Calculated density and mean nearest-neighbour distance of crystals of three elements

For 14 crystals of three elements, the table gives density and mean nearest-neighbour distance. The values come from PBE calculations that I run in GPAW.

<table>
<tr><th>crystal</th><th>structure</th><th>density (g/cm³)</th><th>mean nearest-neighbour distance (Å)</th></tr>
<tr><td>KInSe2</td><td>I-42d</td><td>3.786</td><td>2.79</td></tr>
<tr><td>Ga2Ge2Te5</td><td>Cm</td><td>5.927</td><td>2.74</td></tr>
<tr><td>CdSnAs2</td><td>I-42d</td><td>5.404</td><td>2.66</td></tr>
<tr><td>GaCuSe2</td><td>I4_1/amd</td><td>6.427</td><td>2.65</td></tr>
<tr><td>TiMoSi4</td><td>Cmme</td><td>5.085</td><td>2.63</td></tr>
<tr><td>TiNbGe2</td><td>Cmmm</td><td>7.149</td><td>2.63</td></tr>
<tr><td>ZnPt5As</td><td>P4/mmm</td><td>16.462</td><td>2.62</td></tr>
<tr><td>CuAgPt</td><td>half-Heusler</td><td>11.821</td><td>2.56</td></tr>
<tr><td>Ti3PdSi4</td><td>Pc</td><td>4.986</td><td>2.46</td></tr>
<tr><td>CeHfO4</td><td>P4/mmm</td><td>8.618</td><td>2.26</td></tr>
<tr><td>CaSnO2</td><td>R3m</td><td>4.537</td><td>2.20</td></tr>
<tr><td>TiWC</td><td>P3m1</td><td>10.683</td><td>2.12</td></tr>
<tr><td>Cr3GaN</td><td>Pm-3m</td><td>7.105</td><td>2.07</td></tr>
<tr><td>Si2GeN4</td><td>Cc</td><td>4.196</td><td>1.77</td></tr>
</table>

In this table, the mean nearest-neighbour distance does not follow the density in any clear way. The density ranges from 3.786 g/cm³ for KInSe2 up to 16.462 g/cm³ for ZnPt5As.